**Comparing density of states near the Fermi level, lattice parameter a and Fermi velocity across crystals of space group F-43m that contain tungsten**

The table lists the density of states near the Fermi level, lattice parameter a and Fermi velocity of 7 crystals of space group F-43m that contain tungsten. All values were calculated with PBEsol in GPAW 26.7.0.

```
crystal  DOS within 0.2 eV of the Fermi level (states/eV per atom)  a (Å)  mean Fermi velocity (×10⁵ m/s)
CoNi2W                                                         1.1  5.700                            2.00
TaW2Mo                                                         0.4  6.348                            7.85
TaNbW2                                                         0.7  6.409                            7.13
AlNiRuW                                                        0.7  5.962                            2.94
TaRuWMo                                                        0.8  6.274                            3.96
TiAlWMo                                                        1.0  6.258                            2.50
TiIrWMo                                                        0.7  6.211                            3.62
```

In most cases, a larger lattice parameter a goes with a higher Fermi velocity. There may be exceptions. Compare TaNbW2 with TaW2Mo. The lattice parameter a is larger for TaNbW2 (6.409 Å) than for TaW2Mo (6.348 Å). But the Fermi velocity of TaNbW2 (7.13 ×10⁵ m/s) is lower than that of TaW2Mo (7.85 ×10⁵ m/s). In the table, the lattice parameter a ranges from 5.700 Å for CoNi2W to 6.409 Å for TaNbW2. So TaNbW2 has the largest lattice parameter a and CoNi2W the smallest lattice parameter a.